The mean nearest-neighbour distance and minimum direct gap of films with (11-20) faces

Using PBE in Quantum ESPRESSO, the mean nearest-neighbour distance and minimum direct gap were calculated for 12 films with (11-20) faces, and these values make up the table below.

\begin{tabular}{lrrrr}
\hline
crystal & crystal structure & film & mean nearest-neighbour distance (Å) & minimum direct gap (eV) \\
\hline
In3AsPN(11-20) & P3m1 & 6.1 Å & 2.37 & 0.627 \\
Al2SbP(11-20) & R3m & 16.6 Å & 2.45 & 0.983 \\
Ga2PN(11-20) & P3m1 & 7.1 Å & 2.02 & 1.048 \\
Zn2Hg2SeS3(11-20) & P3m1 & 10.2 Å & 2.40 & 1.152 \\
Al4C3(11-20) & R-3m & 8.4 Å & 1.97 & 1.185 \\
Cd4Te3Se(11-20) & R3m & 6.9 Å & 2.75 & 1.405 \\
Al2In2SbP3(11-20) & – & 8 Å, Sb at the surface & 2.43 & 1.423 \\
ZnHgBiBr(11-20) & P3m1 & 4.7 Å & 2.67 & 1.553 \\
Al2Ga3As3P2(11-20) & R3m & 4.0 Å & 2.37 & 1.930 \\
CdS(11-20) & wurtzite & 6.3 Å & 2.51 & 1.976 \\
RbLaO2(11-20) & R-3m & 3.8 Å & 2.33 & 2.130 \\
Li2HfF6(11-20) & P-31m & 10.1 Å & 1.93 & 4.778 \\
\hline
\end{tabular}

At 2.75 Å, the mean nearest-neighbour distance of Cd4Te3Se(11-20) is the largest in the table, whereas Li2HfF6(11-20) has the smallest mean nearest-neighbour distance, with 1.93 Å. There is no clear link between the minimum direct gap and the mean nearest-neighbour distance in the data collected here.